This table contains 8 crystals that contain carbon. Their Young's modulus, elastic constant C44, transverse speed of sound and elastic constant C11 were computed with MACE-MPA-0+D3(BJ) in MACE 0.3.16.

```
crystal            Young's modulus (GPa)  C44 (GPa)  transverse speed of sound (km/s)  C11 (GPa)
Zn5TeC2 (P-62m)                     54.3        8.9                               1.8      81.14
NbTlC2 (P6_3mc)                     61.3        9.6                               1.6     122.36
NbAlC2 (P6_3mc)                    117.7       40.8                               3.1     199.81
YScCO (P6_3mc)                     142.0       43.5                               3.5     224.31
Al2CS (P3m1)                       140.7       32.2                               4.5     240.39
GeC (zinc blende)                  277.7      146.1                               4.4     279.36
InSiCN (P3m1)                      206.7       58.1                               3.8     286.07
Si7SnC8 (P3m1)                     349.7      115.3                               6.1     420.05
```

- A general tendency is observed for the elastic constant C11 and the transverse speed of sound to rise together.
- The tendency is not followed by InSiCN and Al2CS. Although the elastic constant C11 of InSiCN is higher (286.07 GPa against 240.39 GPa), its transverse speed of sound is lower than that of Al2CS (3.8 km/s against 4.5 km/s).
- The transverse speed of sound ranges from 1.6 km/s for NbTlC2 to 6.1 km/s for Si7SnC8.